The density of states near the Fermi level and outward shift of the neighbours of indium vacancies

We calculate the density of states near the Fermi level and outward shift of the neighbours of 6 indium vacancies with PBE, using GPAW 26.7.0, and collect the values in the table below.

```
crystal     crystal structure                                                               defect  DOS within 0.4 eV of the Fermi level (states/eV per atom)  mean outward shift of neighbours (Å)
Sr2GaIn2Pb               P3m1                          In vacancy (next to 3 Pb), cell of 23 atoms                                                      0.502                                  −0.4
Nb2InC               P6_3/mmc                                         In vacancy, cell of 31 atoms                                                      0.475                                   0.0
InPd                   P4/mmm  In vacancy, +1% biaxial strain in the (001) plane, cell of 31 atoms                                                      0.389                                   0.1
Li3In                  I4/mmm                                         In vacancy, cell of 31 atoms                                                      0.388                                   0.0
GaInTe2                  P2/m                           In vacancy (site 2 of 2), cell of 23 atoms                                                      0.377                                   0.1
AlInB2P4                  R3m                                         In vacancy, cell of 31 atoms                                                      0.156                                  −0.5
```

The In vacancy in Sr2GaIn2Pb has the highest density of states near the Fermi level in the table, 0.502 states/eV per atom, and the In vacancy in AlInB2P4 has the lowest, 0.156 states/eV per atom. We find no clear connection between the outward shift of the neighbours and the density of states near the Fermi level of these crystals.